Computed Young's modulus, maximum zone-centre phonon frequency without LO shift and elastic constant C44 for crystals that contain zinc

Here are 8 crystals that contain zinc, each with its Young's modulus, maximum zone-centre phonon frequency without LO shift and elastic constant C44 as calculated using rigid-ion Morse in LAMMPS.

| crystal | Young's modulus (GPa) | max. phonon at Γ, no LO shift (cm⁻¹) | C44 (GPa) |
|---|---|---|---|
| Ca4ZnO5 (R-3m) | 142.64 | 634.3 | 83 |
| Zn5CoO6 (P3m1) | 104.45 | 657.2 | 43 |
| Ca3Zn2O5 (R-3m) | 150.06 | 667.5 | 83 |
| MgZn4O5 (R-3m) | 277.57 | 719.9 | 106 |
| Mg3ZnGe2O8 (R-3m) | 222.28 | 880.8 | 79 |
| Zn4SiGeO8 (P3m1) | 99.64 | 896.4 | 58 |
| TiZn2SiO6 (P4/mmm) | 259.97 | 914.9 | 133 |
| ZnSiO3 (R32) | 198.53 | 920.0 | 44 |

Of all the crystals here, MgZn4O5 has the highest Young's modulus, at 277.57 GPa, and Zn4SiGeO8 the lowest Young's modulus, at 99.64 GPa. Where the elastic constant C44 is higher, the Young's modulus is usually higher as well. The comparison of Ca4ZnO5 with ZnSiO3 goes against the trend. With 83 GPa to 44 GPa, Ca4ZnO5 has the higher elastic constant C44, but with 142.64 GPa to 198.53 GPa, its Young's modulus is the lower of the two.